**Volume per atom and density of crystals that contain nitrogen**

The volume per atom and density given here for 14 crystals that contain nitrogen were obtained by calculation, using PBE as implemented in the unnamed plane-wave code. The mean atomic mass needs no calculation. It is given by the formula of each crystal.

| crystal | structure | mean atomic mass (u) | volume per atom (Å³) | density (g/cm³) |
|---|---|---|---|---|
| HfN | P-6m2 | 96.2 | 16.46 | 9.7 |
| EuMoN2 | P6/mmm | 69.0 | 19.61 | 5.8 |
| Zr3ZnN2 | P6/mmm | 61.2 | 15.94 | 6.4 |
| Zn2SiN | P4/mmm | 43.2 | 23.01 | 3.1 |
| GaN | P6_222 | 41.9 | 10.74 | 6.5 |
| Sc2AlN2 | I4/mmm | 29.0 | 12.51 | 3.8 |
| Si3N | P1 | 24.6 | 16.38 | 2.5 |
| VAl3N4 | Pm-3m | 23.5 | 8.65 | 4.5 |
| Li3ZrN2 | P-6m2 | 23.3 | 14.41 | 2.7 |
| Si4N3 | P-43m | 22.1 | 10.32 | 3.5 |
| LiSi3N2 | P-6m2 | 19.9 | 13.82 | 2.4 |
| PN2 | rutile | 19.7 | 7.87 | 4.1 |
| Al2N3 | P-3m1 | 19.2 | 14.43 | 2.2 |
| Al2BN3 | P3m1 | 17.8 | 9.14 | 3.2 |

Zn2SiN has the largest volume per atom in this set, 23.01 Å³, while PN2 has the smallest, 7.87 Å³. Looking at the volume per atom and the mean atomic mass side by side, the two tend to rise together.

Compare Al2N3 with VAl3N4. Although Al2N3 has the larger volume per atom (14.43 Å³, against 8.65 Å³ for VAl3N4), its mean atomic mass of 19.2 u is lower than the 23.5 u of VAl3N4. HfN and Si3N are a useful pair to compare. Their volume per atom is nearly equal, 16.46 Å³ and 16.38 Å³, while the mean atomic mass differs clearly, 96.2 u and 24.6 u.